**Computed maximum shift of a host atom and gap between filled and empty levels for a set of point defects in crystals that contain silicon**

The table lists 17 point defects in crystals that contain silicon with their maximum shift of a host atom and gap between filled and empty levels, calculated with PBE in VASP.

| crystal | crystal structure | defect | max. shift of a host atom (Å) | gap between filled and empty levels (eV) |
|---|---|---|---|---|
| SiGe5 | P3m1 | Si interstitial, cell of 25 atoms | 1.54 | 0.0 |
| Si3Sn | P-4m2 | Si vacancy (next to 4 Si), cell of 31 atoms | 0.43 | 0.0 |
| CoSi | P2_13 | N interstitial, cell of 33 atoms | 0.39 | 0.0 |
| SiGe3O8 | C2 | O vacancy (site 4 of 4), cell of 23 atoms | 0.37 | 3.6 |
| CaSi2 | P4_332 | Si vacancy, cell of 23 atoms | 0.36 | 0.0 |
| ZnSiO3 | Imm2 | Si-on-Zn antisite, cell of 30 atoms | 0.34 | 1.5 |
| SiGeO4 | P2_1/c | O vacancy (next to 1 Ge and 2 Si), cell of 35 atoms | 0.31 | 2.5 |
| SiC | P6_3mc | Si vacancy (site 2 of 3), cell of 47 atoms | 0.31 | 0.4 |
| SiGeN2O | Cm | Ge vacancy, cell of 29 atoms | 0.29 | 0.2 |
| Si2GeN4 | R3m | Si vacancy (4-fold site), cell of 27 atoms | 0.27 | 0.0 |
| ZrHfSi2O8 | I-4m2 | Hf-on-Si antisite (site 1 of 2), cell of 36 atoms | 0.26 | 4.7 |
| Si2Ge | C2/m | Si vacancy (next to 2 Ge and 2 Si), cell of 35 atoms | 0.22 | 0.0 |
| Cu2HgSiTe4 | I-42m | Cu-on-Hg antisite, cell of 32 atoms | 0.21 | 0.0 |
| Si5Sn | P31m | Si vacancy (site 5 of 5), cell of 35 atoms | 0.15 | 0.0 |
| Ti5SiN8 | I-4 | Si-on-Ti antisite (site 1 of 2), cell of 28 atoms | 0.15 | 1.2 |
| HfPtSi | Pnma | Hf vacancy, cell of 23 atoms | 0.13 | 0.0 |
| Si7Ge3 | R3m | Si-on-Ge antisite (site 3 of 3), cell of 30 atoms | 0.04 | 0.6 |

The maximum shift of a host atom of the Si interstitial in SiGe5, 1.54 Å, is the largest maximum shift of a host atom in the table. At the other end stands the Si-on-Ge antisite in Si7Ge3 with 0.04 Å. Sorting by the gap between filled and empty levels gives no clear ordering of the maximum shift of a host atom.